## Computed distance to the site's neighbours, maximum gap near the Fermi level and change in volume per atom for hydrogen-doped crystals

The table lists the distance to the site's neighbours, maximum gap near the Fermi level and change in volume per atom of 14 hydrogen-doped crystals, all calculated with PBE in VASP.

```
crystal,crystal structure,defect,mean distance to neighbours (Å),max. gap near the Fermi level (eV),change in volume (%)
CdO,rock salt,"H-doped, cell of 32 atoms",2.4291,0.445,0.560
Ag2O,P4_2/nnm,"H-doped, −1.6% biaxial strain in the (001) plane, cell of 24 atoms",1.8174,0.561,-3.002
CaCd5O6,C2/m,"H-doped, cell of 24 atoms",2.4709,0.691,1.350
CrF3,R-3c,"H-doped, cell of 32 atoms",1.8019,0.705,-0.700
Al2CuAgO4,P-6m2,"H-doped, cell of 32 atoms",2.0171,0.722,1.838
GeSnO4,Cmmm,"H-doped, cell of 24 atoms",2.0733,1.212,2.619
SnO2,P4_2/mnm,"H-doped, cell of 24 atoms",2.1782,1.375,2.223
MgZnO2,P3m1,"H-doped, cell of 32 atoms",2.1625,1.571,1.826
K2TaBiO6,Fm-3m,"H-doped, cell of 30 atoms",2.1236,1.699,2.373
CeO2,I4/mmm,"H-doped, +1.6% biaxial strain in the (001) plane, cell of 24 atoms",2.4346,1.846,0.274
YAuO2,P6_3/mmc,"H-doped, −1.5% biaxial strain in the (0001) plane, cell of 32 atoms",2.1610,2.169,-1.310
Sr2CaO3,P-3m1,"H-doped, −2.4% biaxial strain in the (0001) plane, cell of 24 atoms",2.5813,3.177,0.274
SiO2,C2,"H-doped, cell of 24 atoms",1.7217,3.662,2.575
Al2O3,R-3c,"H-doped, cell of 40 atoms",1.9925,5.184,1.006
```

The change in volume per atom gives no clear indication of the maximum gap near the Fermi level here. Nearly equal in change in volume per atom, at 2.619 % and 2.575 %, H-doped GeSnO4 and H-doped SiO2 still differ clearly in maximum gap near the Fermi level, at 1.212 eV and 3.662 eV. Of all entries, H-doped GeSnO4 shows the largest change in volume per atom and H-doped Ag2O the smallest, with 2.619 % and -3.002 % respectively.